Crystals that contain lithium: mean nearest-neighbour distance and bulk modulus

Calculated values of mean nearest-neighbour distance and bulk modulus for 6 crystals that contain lithium follow. Method: PBEsol. Program: SIESTA 5.4.2.

| crystal | structure | mean nearest-neighbour distance (Å) | bulk modulus (GPa) |
|---|---|---|---|
| LiAlO2 | R-3m | 1.972 | 142 |
| NaLi3H4 | Pmmm | 2.048 | 34 |
| Li2AgCl3 | Immm | 2.562 | 39 |
| Na4LiBr5 | I4/mmm | 2.862 | 23 |
| LiMg3 | Fm-3m | 3.020 | 34 |
| LiMg2 | P6_3/mmc | 3.052 | 31 |

A higher bulk modulus mostly goes with a smaller mean nearest-neighbour distance in this table. Compare Li2AgCl3 and NaLi3H4: bulk modulus 39 GPa against 34 GPa, mean nearest-neighbour distance 2.562 Å against 2.048 Å. Despite the higher bulk modulus, Li2AgCl3 has the larger mean nearest-neighbour distance. Of all entries, LiMg2 shows the largest mean nearest-neighbour distance (3.052 Å) and LiAlO2 the smallest mean nearest-neighbour distance (1.972 Å).